Films that contain tellurium: electron affinity, mean nearest-neighbour distance, ionisation energy and minimum direct gap

What follows is a table of 9 films that contain tellurium together with their electron affinity, mean nearest-neighbour distance, ionisation energy and minimum direct gap. The values are not measured but calculated, using PBEsol as implemented in VASP.

```json
[
  {"crystal": "GaIn3Te4(100)", "crystal structure": "I-42m", "film": "8.3 Å", "electron affinity (eV)": 4.5, "mean nearest-neighbour distance (Å)": 2.8414, "ionisation energy (eV)": 5.0, "minimum direct gap (eV)": 0.57},
  {"crystal": "AgInTe2(110)", "crystal structure": "I-42d", "film": "9.1 Å", "electron affinity (eV)": 4.1, "mean nearest-neighbour distance (Å)": 2.7228, "ionisation energy (eV)": 5.1, "minimum direct gap (eV)": 1.05},
  {"crystal": "Hg5Te4S(100)", "crystal structure": "Imm2", "film": "4.5 Å", "electron affinity (eV)": 3.8, "mean nearest-neighbour distance (Å)": 2.6448, "ionisation energy (eV)": 5.1, "minimum direct gap (eV)": 1.30},
  {"crystal": "Ag4TeSe(010)", "crystal structure": "Pc", "film": "4.3 Å", "electron affinity (eV)": 3.7, "mean nearest-neighbour distance (Å)": 2.5269, "ionisation energy (eV)": 5.0, "minimum direct gap (eV)": 1.45},
  {"crystal": "Zn4CdTe2Se3(11-20)", "crystal structure": "R3m", "film": "8.3 Å", "electron affinity (eV)": 3.8, "mean nearest-neighbour distance (Å)": 2.4798, "ionisation energy (eV)": 5.5, "minimum direct gap (eV)": 1.65},
  {"crystal": "MgCd3Te2S2(11-20)", "crystal structure": "R3m", "film": "6.5 Å", "electron affinity (eV)": 3.9, "mean nearest-neighbour distance (Å)": 2.5633, "ionisation energy (eV)": 5.6, "minimum direct gap (eV)": 1.70},
  {"crystal": "BeTe(110)", "crystal structure": "zinc blende", "film": "7.9 Å", "electron affinity (eV)": 3.6, "mean nearest-neighbour distance (Å)": 2.3856, "ionisation energy (eV)": 5.3, "minimum direct gap (eV)": 2.27},
  {"crystal": "MgTe(10-10)", "crystal structure": "wurtzite", "film": "15.8 Å", "electron affinity (eV)": 3.5, "mean nearest-neighbour distance (Å)": 2.7510, "ionisation energy (eV)": 5.9, "minimum direct gap (eV)": 2.40},
  {"crystal": "ZnTe(11-20)", "crystal structure": "wurtzite", "film": "4.3 Å", "electron affinity (eV)": 2.9, "mean nearest-neighbour distance (Å)": 2.5540, "ionisation energy (eV)": 5.6, "minimum direct gap (eV)": 2.75}
]
```

The electron affinity broadly moves against the minimum direct gap, so that crystals whose minimum direct gap is larger tend to have an electron affinity that is smaller. A departure from this tendency is seen for MgCd3Te2S2(11-20) and Ag4TeSe(010). Of the two, MgCd3Te2S2(11-20) has the larger minimum direct gap, 1.70 eV compared with 1.45 eV, whereas its electron affinity, 3.9 eV, is larger than the 3.7 eV of Ag4TeSe(010). The minimum direct gaps range from 0.57 eV for GaIn3Te4(100) up to 2.75 eV for ZnTe(11-20).